Calculated minimum direct gap, formation energy, mean nearest-neighbour distance and density of crystals of two elements

We calculated the minimum direct gap, formation energy, mean nearest-neighbour distance and density of 14 crystals of two elements. The method was vdW-DF2. The calculations ran in SIESTA 5.4.2.

| crystal | structure | minimum direct gap (eV) | formation energy (eV/atom) | mean nearest-neighbour distance (Å) | density (g/cm³) |
|---|---|---|---|---|---|
| BeO | zinc blende | 7.5 | -3.0396 | 1.6764 | 2.9 |
| Si3N4 | P6_3/m | 4.4 | -1.1653 | 1.7682 | 3.0 |
| MgO | zinc blende | 3.5 | -3.0357 | 2.0202 | 2.6 |
| Ta2O5 | Pmmn | 2.9 | -3.2071 | 1.9311 | 7.2 |
| Ta2O5 | Pbam | 2.9 | -3.1384 | 1.8908 | 6.0 |
| Ta2O5 | Cmmm | 2.7 | -3.2063 | 1.9666 | 7.2 |
| Mg2Si | antifluorite | 1.7 | -0.1660 | 2.7895 | 1.9 |
| Ta2O5 | I4/mmm | 1.6 | -3.0601 | 1.9380 | 5.3 |
| NiO2 | Fd-3m | 1.1 | -0.9381 | 1.9302 | 4.5 |
| NiO2 | P6_3/mmc | 0.9 | -0.9093 | 1.9325 | 4.4 |
| ZnO | zinc blende | 0.9 | -1.7370 | 2.0391 | 5.2 |
| NiO2 | P-3m1 | 0.8 | -0.9243 | 1.9336 | 4.7 |
| Hf8O13 | R-3 | 0.8 | -3.4370 | 2.1090 | 8.7 |
| Zr8O13 | R-3 | 0.6 | -3.4748 | 2.1314 | 4.8 |

The density ranges from 1.9 g/cm³ for Mg2Si to 8.7 g/cm³ for Hf8O13. Compare the density with the formation energy. Where the density is higher, the formation energy tends to be lower. Compare NiO2 (P-3m1) with BeO. NiO2 (P-3m1) has a density of 4.7 g/cm³, BeO one of 2.9 g/cm³. Still, NiO2 (P-3m1) has a higher formation energy, with -0.9243 eV/atom against -3.0396 eV/atom.